Crystals of space group I-4m2: calculated linear thermal expansion coefficient at 300 K, entropy at 298 K and band gap

Calculated values of the linear thermal expansion coefficient at 300 K, entropy at 298 K and band gap are reported here for 6 crystals of space group I-4m2. All calculations were carried out in VASP 6.6.1 at the PBEsol level.

```
crystal     linear thermal expansion at 300 K (×10⁻⁶/K)  entropy at 298 K (J/(K·mol of atoms))  band gap (eV)
AlIn4Sb5                                           3.59                                   43.0          0.000
GaIn2SbAs2                                         5.72                                   39.4          0.000
Zn2CdSe3                                           6.38                                   38.6          0.853
In3As2P                                            4.92                                   36.9          0.000
ZnCd2S3                                            4.97                                   34.1          1.223
Ga3AsP2                                            5.45                                   28.5          1.275
```

Crystals with a higher entropy at 298 K tend to have a smaller band gap. An exception is found in Zn2CdSe3 and In3As2P: the entropy at 298 K of Zn2CdSe3 is higher (38.6 J/(K·mol of atoms) against 36.9 J/(K·mol of atoms)), yet its band gap is larger (0.853 eV against 0.000 eV). The mean band gap is 0.000 eV for the 3 crystals that contain indium and 1.117 eV for all others.